For 11 films that contain oxygen I calculated the surface energy and mean nearest-neighbour distance with SevenNet-l3i5, using SevenNet 0.13.0, and collected the results below.

| crystal | crystal structure | film | surface energy (J/m²) | mean nearest-neighbour distance (Å) |
|---|---|---|---|---|
| SiO2(0001) | P3_221 | 5.5 Å | 2.2 | 1.58 |
| Si2N2O(010) | Cmc2_1 | 11.0 Å | 2.1 | 1.66 |
| MoO2(001) | P4_2/mnm | 8.0 Å | 1.9 | 1.94 |
| RhO2(001) | rutile | 7.7 Å | 1.6 | 1.90 |
| InAgO2(10-10) | R-3m | 5.8 Å | 0.9 | 2.05 |
| BaO(110) | rock salt | 6.0 Å | 0.9 | 2.69 |
| HfTiO4(010) | Pc | 4.7 Å | 0.9 | 1.87 |
| GdNbO4(001) | I4_1/a | 5.5 Å | 0.7 | 1.95 |
| La2BiO2(100) | I4/mmm | 4.1 Å | 0.6 | 2.49 |
| TiTaO4(010) | Cmmm | 6.7 Å | 0.5 | 1.95 |
| ThSeO(100) | P4/nmm | 4.0 Å | 0.5 | 2.54 |

As a rule, though with exceptions, the surface energy is lower where the mean nearest-neighbour distance is larger. Compare BaO(110) and TiTaO4(010): BaO(110) has a mean nearest-neighbour distance of 2.69 Å and TiTaO4(010) one of 1.95 Å, so BaO(110) has the larger mean nearest-neighbour distance. Its surface energy is higher, though: 0.9 J/m² for BaO(110), 0.5 J/m² for TiTaO4(010).

The mean nearest-neighbour distance hardly differs between RhO2(001) (1.90 Å) and HfTiO4(010) (1.87 Å), yet the surface energy does: 1.6 J/m² against 0.9 J/m². The largest mean nearest-neighbour distance belongs to BaO(110) (2.69 Å), the smallest to SiO2(0001) (1.58 Å).